Below are volume per atom and density of 8 crystals of three elements. None of the values is measured. They were computed in UPET 0.3.1 with PET-MAD-S 1.6. Mean atomic mass comes from the chemical formula, not from the calculations.

```
crystal   structure  volume per atom (Å³)  density (g/cm³)  mean atomic mass (u)
Pt8Si7Ge         Pm                  15.3             12.4                114.37
HfMoC2        P-4m2                  14.2              8.8                 74.62
SnPbSe2        R-3m                  28.6              7.0                120.96
TaVSe5          P-1                  22.1              6.7                 89.54
SnSiO4         Pnc2                   9.8              6.0                 35.13
Cd3PbTe4        R3m                  37.9              5.8                131.85
Cd2TeS          R3m                  30.0              5.3                 96.12
Ga4Te3S        Cmmm                  27.3              5.3                 86.72
```

The trend is positive. A larger volume per atom usually comes with a higher mean atomic mass. Ga4Te3S goes against this trend. Its volume per atom is larger than that of Pt8Si7Ge, 27.3 Å³ against 15.3 Å³. Yet its mean atomic mass is lower, 86.72 u against 114.37 u.